### Computed maximum zone-centre phonon frequency without LO shift, lattice parameter a and band gap of selected crystals with the zinc-blende structure that contain germanium

The maximum zone-centre phonon frequency without LO shift, lattice parameter a and band gap in this table were calculated for 8 crystals with the zinc-blende structure that contain germanium with PBE. The calculations were run in Quantum ESPRESSO. Unlike the other columns, the mean atomic mass comes from the formula alone and not from the calculations.

```
crystal	mean atomic mass (u)	max. phonon at Γ, no LO shift (cm⁻¹)	a (Å)	band gap (eV)
PtGe	133.9	221.0	5.62	0.00
GeSn	95.7	217.1	6.21	0.00
GePb	139.9	167.9	6.44	0.00
TaGe	126.8	231.8	5.85	0.00
HfGe	125.6	197.1	6.11	0.19
TiGe	60.2	244.0	5.84	0.24
SiGe	50.4	398.9	5.60	0.61
GeC	42.3	646.5	4.61	1.66
```

As a rule, though with some exceptions, the crystals with the larger band gaps have the lower mean atomic masses. Not every pair follows the pattern. For HfGe and GeSn, the band gaps are 0.19 eV and 0.00 eV, so HfGe has the larger band gap, yet the mean atomic masses are 125.6 u and 95.7 u, and the mean atomic mass of HfGe is the higher one.